Here we list formation energy and mean nearest-neighbour distance for 11 crystals that contain carbon. The calculations used SOGGA and were run in VASP. Note on mean atomic mass: it is derived from the formula alone.

| crystal | mean atomic mass (u) | formation energy (eV/atom) | mean nearest-neighbour distance (Å) |
|---|---|---|---|
| Zr2Ta2CN (P3m1) | 95 | −0.9081 | 2.2006 |
| Ta3MoC4 (Pmmm) | 86 | −0.4786 | 2.1964 |
| ZrTa3C4 (Pmmm) | 85 | −0.7491 | 2.2234 |
| In4SeC2S (I-4) | 74 | 0.2143 | 2.2855 |
| ZrTaC2 (P-6) | 74 | 0.0060 | 2.1571 |
| ZrMo2CN2 (Imm2) | 54 | −0.7059 | 2.1319 |
| Nb2CN (Imm2) | 53 | −0.8347 | 2.2105 |
| TiNbCN (P4mm) | 42 | −1.2050 | 2.1494 |
| ZrV2CN2 (Imm2) | 39 | −1.1023 | 2.0501 |
| Ti4CN2 (I-4m2) | 33 | −1.4473 | 2.0560 |
| MgCN2 (R-3m) | 16 | −0.6501 | 1.4706 |

Sorting by mean atomic mass roughly sorts by mean nearest-neighbour distance too. Crystals with a higher mean atomic mass mostly have a larger mean nearest-neighbour distance. Compare Zr2Ta2CN and In4SeC2S. Zr2Ta2CN has the higher mean atomic mass, 95 u against 74 u. But its mean nearest-neighbour distance is smaller, 2.2006 Å against 2.2855 Å. The largest mean nearest-neighbour distance belongs to In4SeC2S (2.2855 Å). The smallest mean nearest-neighbour distance belongs to MgCN2 (1.4706 Å).